The electron affinity, ionisation energy and minimum direct gap given below for 17 films with (010) faces were obtained from PBEsol calculations performed with GPAW. The structures employed here were taken from earlier relaxations performed with r2SCAN.

| crystal | crystal structure | film | electron affinity (eV) | ionisation energy (eV) | minimum direct gap (eV) |
|---|---|---|---|---|---|
| SiGeO4(010) | Pc | 21.2 Å | 4.482 | 7.7 | 3.23 |
| PbSO3(010) | P2_1/m | 10.6 Å | 2.862 | 5.8 | 2.91 |
| ZrHfTi2O8(010) | Imm2 | 10.1 Å | 5.302 | 7.1 | 1.82 |
| Ta2O5(010) | Cmmm | 13.1 Å | 4.928 | 5.7 | 1.73 |
| B4PN3(010) | Cm | 6.8 Å | 4.425 | 5.6 | 1.72 |
| Si2GeN4(010) | P2_1/m | 5.9 Å | 4.382 | 6.0 | 1.61 |
| Cd4TeSeS2(010) | Cm | 8.6 Å | 4.204 | 5.8 | 1.56 |
| MgCdHgTe3(010) | Imm2 | 6.9 Å | 3.881 | 5.2 | 1.36 |
| Al2Ga2AsP3(010) | Cm | 9.8 Å | 4.429 | 5.4 | 1.23 |
| Pb3Se2S(010) | Immm | 12.1 Å | 3.346 | 4.5 | 1.13 |
| SiGe(010) | Ama2 | 11.1 Å, H-capped | 3.721 | 4.7 | 1.01 |
| Si3Sn(010) | Fmm2 | 9.6 Å, H-capped | 3.809 | 4.5 | 0.90 |
| GaIn2SbAs2(010) | Cm | 6.4 Å | 4.418 | 4.8 | 0.77 |
| AlIn2Sb3(010) | Imm2 | 6.8 Å | 4.361 | 4.6 | 0.74 |
| Al3Ga2P5(010) | Cm | 5.8 Å | 5.060 | 5.5 | 0.59 |
| Ga4Sb3As(010) | Cm | 10.6 Å | 4.009 | 4.5 | 0.53 |
| Al2GaSb2As(010) | Imm2 | 6.4 Å | 4.693 | 4.9 | 0.43 |

The values of minimum direct gap span the interval between 0.43 eV, for Al2GaSb2As(010), and 3.23 eV, for SiGeO4(010). There is a broad tendency for the minimum direct gap to increase with the ionisation energy: entries with a higher ionisation energy mostly show a larger minimum direct gap.

The trend does not hold for Al3Ga2P5(010) and Pb3Se2S(010). The ionisation energy is higher for Al3Ga2P5(010) (5.5 eV) than for Pb3Se2S(010) (4.5 eV), but the minimum direct gap of Al3Ga2P5(010), 0.59 eV, is smaller than the 1.13 eV of Pb3Se2S(010). PbSO3(010) (5.8 eV) and Ta2O5(010) (5.7 eV) differ little in ionisation energy. Their minimum direct gaps, 2.91 eV and 1.73 eV, are however clearly distinct. The 4 crystals that contain oxygen have a mean minimum direct gap of 2.42 eV, compared with 1.04 eV for the remainder.